# Calculated band gap, surface energy and electron affinity for films that contain phosphorus

The table lists 11 films that contain phosphorus with their band gap, surface energy and electron affinity. All values were calculated with PBE in CP2K.

| crystal | crystal structure | film | band gap (eV) | surface energy (J/m²) | electron affinity (eV) |
|---|---|---|---|---|---|
| GaInAsP(11-20) | R3m | 4.1 Å | 1.80 | 0.37 | 3.5 |
| Ga2InAs2P(11-20) | P3m1 | 10.3 Å | 0.95 | 0.48 | 3.9 |
| Al3Sb2P(100) | I-4m2 | 8.5 Å | 0.71 | 0.58 | 4.3 |
| In5AsP4(100) | Imm2 | 6.4 Å | 0.70 | 0.60 | 4.5 |
| Al2AsP(11-20) | R3m | 3.9 Å | 2.18 | 0.64 | 3.9 |
| ZnGeP2(110) | I-42d | 7.8 Å | 0.75 | 0.74 | 4.7 |
| AlGaInP3(010) | Imm2 | 6.0 Å | 0.50 | 0.80 | 4.9 |
| SrCuP(11-20) | P6_3/mmc | 8.3 Å | 0.63 | 0.86 | 2.7 |
| GaAlP2(11-20) | R3m | 5.8 Å | 0.55 | 0.88 | 5.1 |
| Al4AsP3(11-20) | R3m | 5.9 Å | 0.34 | 0.93 | 5.3 |
| Al2GaP2N(100) | I-4m2 | 5.5 Å | 0.21 | 0.95 | 4.7 |

Of all the crystals here, Al2GaP2N(100) has the highest surface energy: 0.95 J/m². At the other end sits GaInAsP(11-20), with 0.37 J/m². On the whole, a crystal with a larger band gap has a lower surface energy. This is a tendency, not a law. Compare Al2AsP(11-20) and Ga2InAs2P(11-20). Al2AsP(11-20) has the larger band gap, 2.18 eV against 0.95 eV. But its surface energy, 0.64 J/m², is higher than the 0.48 J/m² of Ga2InAs2P(11-20). For the 4 crystals that contain indium, the surface energy averages 0.56 J/m². For all the others it averages 0.80 J/m².